### Films with (110) faces: calculated surface energy and mean nearest-neighbour distance

For 7 films with (110) faces we calculated the surface energy and mean nearest-neighbour distance with SevenNet-l3i5, using SevenNet, and the results are collected in the table below.

| crystal | crystal structure | film | surface energy (J/m²) | mean nearest-neighbour distance (Å) |
|---|---|---|---|---|
| W(110) | bcc | 11.3 Å | 3.32 | 2.7025 |
| TiCo(110) | CsCl type | 8.4 Å | 1.44 | 2.5048 |
| AlFe(110) | CsCl type | 4.1 Å | 1.88 | 2.5170 |
| In2PN(110) | Pmc2_1 | 6.6 Å | 0.57 | 2.1997 |
| ZrRu(110) | CsCl type | 6.9 Å | 1.82 | 2.7401 |
| AlN(110) | zinc blende | 4.7 Å | 2.31 | 1.8338 |
| BP(110) | zinc blende | 8.0 Å | 1.58 | 1.9256 |

No consistent trend links the surface energy to the mean nearest-neighbour distance in these data. Across the table, the mean nearest-neighbour distance ranges from 1.8338 Å for AlN(110) to 2.7401 Å for ZrRu(110).